# Films that contain carbon: surface energy, mean nearest-neighbour distance, band gap and electron affinity

The table lists the surface energy, mean nearest-neighbour distance, band gap and electron affinity of 14 films that contain carbon, as calculated with r2SCAN in VASP.

<table>
<tr><th>crystal</th><th>crystal structure</th><th>film</th><th>surface energy (J/m²)</th><th>mean nearest-neighbour distance (Å)</th><th>band gap (eV)</th><th>electron affinity (eV)</th></tr>
<tr><td>KCSN(010)</td><td>Pbcm</td><td>6.6 Å</td><td>0.195</td><td>1.69</td><td>4.888</td><td>1.5</td></tr>
<tr><td>BaMgC2O6(11-20)</td><td>R-3m</td><td>7.5 Å</td><td>0.932</td><td>1.50</td><td>4.444</td><td>2.3</td></tr>
<tr><td>Li2CN2(100)</td><td>I4/mmm</td><td>7.3 Å</td><td>0.431</td><td>1.54</td><td>4.093</td><td>1.0</td></tr>
<tr><td>CaC2(010)</td><td>C2/c</td><td>4.1 Å</td><td>0.859</td><td>1.65</td><td>3.822</td><td>2.3</td></tr>
<tr><td>MgCd2C3N6(010)</td><td>C2/m</td><td>5.2 Å</td><td>0.627</td><td>1.46</td><td>2.619</td><td>2.5</td></tr>
<tr><td>MgAl2C2(10-11)</td><td>P-3m1</td><td>7.9 Å</td><td>1.620</td><td>2.07</td><td>1.735</td><td>1.9</td></tr>
<tr><td>Si2GeSnC2(010)</td><td>Cm</td><td>3.4 Å</td><td>0.901</td><td>1.92</td><td>1.561</td><td>3.6</td></tr>
<tr><td>LiBC(11-20)</td><td>P6_3/mmc</td><td>8.2 Å</td><td>2.881</td><td>1.74</td><td>1.453</td><td>3.2</td></tr>
<tr><td>ZrSiC2(11-20)</td><td>R3m</td><td>8.2 Å</td><td>1.382</td><td>1.94</td><td>0.916</td><td>2.8</td></tr>
<tr><td>SiC(100)</td><td>C2/m</td><td>19.9 Å</td><td>1.419</td><td>1.74</td><td>0.740</td><td>3.5</td></tr>
<tr><td>Ge3Sn2C(11-20)</td><td>P3m1</td><td>3.9 Å</td><td>0.641</td><td>2.23</td><td>0.522</td><td>4.2</td></tr>
<tr><td>GePb3C2(11-20)</td><td>P3m1</td><td>5.9 Å</td><td>-0.027</td><td>2.18</td><td>0.485</td><td>3.7</td></tr>
<tr><td>Al4CO4(110)</td><td>Cmc2_1</td><td>9.6 Å</td><td>2.639</td><td>1.76</td><td>0.309</td><td>3.8</td></tr>
<tr><td>Ge3C2(110)</td><td>Imm2</td><td>8.1 Å</td><td>1.783</td><td>2.02</td><td>0.192</td><td>4.6</td></tr>
</table>

A general tendency is observed for the electron affinity to fall as the band gap rises. One departure is seen for Si2GeSnC2(010), whose band gap of 1.561 eV is larger than the 0.916 eV of ZrSiC2(11-20), while its electron affinity of 3.6 eV is larger than the 2.8 eV of ZrSiC2(11-20). A mean band gap of 3.867 eV is found for the 3 crystals that contain nitrogen. The others average 1.471 eV.